**Density of states near the Fermi level and Fermi velocity across crystals of two elements**

Below are 7 crystals of two elements with their density of states near the Fermi level and Fermi velocity, calculated with PBE+SOC using FLEUR MaX-R8.1. The structures come from an earlier relaxation with PBE. Unlike the other columns, the mean atomic mass needs no calculation. The formula gives it.

| crystal | structure | mean atomic mass (u) | DOS within 0.2 eV of the Fermi level (states/eV per atom) | mean Fermi velocity (×10⁵ m/s) |
|---|---|---|---|---|
| InRh | CsCl type | 108.9 | 0.57 | 3.76 |
| BaGe | Cmcm | 105.0 | 0.32 | 3.57 |
| CaGe | Cmcm | 56.4 | 0.43 | 4.21 |
| AlRu | CsCl type | 64.0 | 0.80 | 5.38 |
| HfN | rock salt | 96.2 | 0.31 | 10.66 |
| NiRu | R-3m | 79.9 | 1.37 | 3.53 |
| Zn2Pt | antifluorite | 108.6 | 0.31 | 9.79 |

Crystals with a higher Fermi velocity tend to have a lower density of states near the Fermi level. The tendency does not hold for AlRu and BaGe. With 5.38 ×10⁵ m/s, AlRu has a higher Fermi velocity than BaGe (3.57 ×10⁵ m/s), while its density of states near the Fermi level, 0.80 states/eV per atom, is higher than that of BaGe (0.32 states/eV per atom). BaGe and NiRu are almost level in Fermi velocity, at 3.57 ×10⁵ m/s and 3.53 ×10⁵ m/s. In density of states near the Fermi level they are well apart, at 0.32 states/eV per atom and 1.37 states/eV per atom.